**Computed ionisation energy, minimum direct gap and electron affinity of single layers that contain chlorine**

For 6 single layers that contain chlorine, the ionisation energy, minimum direct gap and electron affinity were computed with SCAN in VASP 6.6.1. The table shows them. The structures used here were relaxed beforehand with PBE.

```
crystal  ionisation energy (eV)  minimum direct gap (eV)  electron affinity (eV)
CdSiCl6                    7.98                     4.31                   3.676
MgHgCl4                    8.02                     2.92                   5.097
CdGeCl6                    8.15                     2.92                   5.245
BiCl3                      8.16                     3.62                   4.551
MgZnCl4                    8.37                     5.21                   3.228
CdSnCl6                    8.38                     3.44                   4.969
```

On the whole, the electron affinity is smaller where the minimum direct gap is larger.